Calculated formation energy, density of states near the Fermi level and mean nearest-neighbour distance of 11 crystals that contain lanthanum. Method PBE, program GPAW. Mean atomic mass comes from the formula alone.

| crystal | formation energy (eV/atom) | mean atomic mass (u) | DOS within 0.2 eV of the Fermi level (states/eV per atom) | mean nearest-neighbour distance (Å) |
|---|---|---|---|---|
| Ba3La2Bi3 (P-4m2) | -0.5974 | 164.6 | 1.22 | 3.51 |
| LaTl3 (Cu3Au type) | -0.3601 | 188.0 | 0.58 | 3.46 |
| LaMg (CsCl type) | -0.1208 | 81.6 | 1.05 | 3.44 |
| La2CuSi (P4/mmm) | -0.3348 | 92.4 | 0.77 | 3.19 |
| LaNi3Sn2 (P6/mmm) | -0.3157 | 92.1 | 1.03 | 2.71 |
| LaGa6Pd (P4/mmm) | -0.5319 | 83.0 | 0.32 | 2.66 |
| LaTiSi2 (Pmc2_1) | -0.5036 | 60.7 | 0.78 | 2.62 |
| LaYCo4P4 (C2/m) | -0.9954 | 58.7 | 0.45 | 2.39 |
| LaRe2SiC (Cmcm) | -0.4197 | 110.3 | 0.50 | 2.25 |
| LaCoSeO2 (Pmm2) | -1.7049 | 61.8 | 0.58 | 2.11 |
| La2AlFeO6 (P4/mmm) | -2.7641 | 45.7 | 0.27 | 2.07 |

Density of states near the Fermi level ranges from 0.27 states/eV per atom for La2AlFeO6 to 1.22 states/eV per atom for Ba3La2Bi3. Crystals with a higher density of states near the Fermi level mostly have a larger mean nearest-neighbour distance. LaCoSeO2 and LaGa6Pd go against this. LaCoSeO2 has the higher density of states near the Fermi level (0.58 states/eV per atom against 0.32 states/eV per atom) but a smaller mean nearest-neighbour distance (2.11 Å against 2.66 Å). Despite close density of states near the Fermi level values of 1.05 states/eV per atom and 1.03 states/eV per atom, LaMg and LaNi3Sn2 differ clearly in mean nearest-neighbour distance: 3.44 Å and 2.71 Å.